**A look at density of states near the Fermi level and work function in films with (100) faces**

What follows are the calculated density of states near the Fermi level and work function of 10 films with (100) faces. The method was PBE, and the program was VASP 6.6.1.

```
crystal        crystal structure                    film  DOS within 0.2 eV of the Fermi level (states/eV per atom)  work function (eV)
MnMo(100)                   Cmmm                  10.9 Å                                                       0.93               3.774
Na2Au3(100)                 Immm                   7.1 Å                                                       0.37               4.023
NbWO4(100)                 I-4m2                   6.0 Å                                                       0.46               4.183
Ag3Sb(100)                  Pmmn                   4.9 Å                                                       0.21               4.310
CoB(100)                       –  8 Å, Co at the surface                                                       0.73               4.325
Mo2AsP(100)               Pmn2_1                   9.9 Å                                                       0.66               4.370
Si5Ge3C2(100)              I-4m2                   7.1 Å                                                       0.22               4.563
CoNiSi2(100)              Pmn2_1                   7.9 Å                                                       0.50               4.624
Ir2SiGe(100)                P2_1                   9.7 Å                                                       0.40               4.631
ZrCuSiAs(100)             P4/nmm                   3.7 Å                                                       0.56               4.679
```

The work function is largest for ZrCuSiAs(100) (4.679 eV) and smallest for MnMo(100) (3.774 eV). Sorting the crystals by density of states near the Fermi level does not sort them by work function in any recognisable way.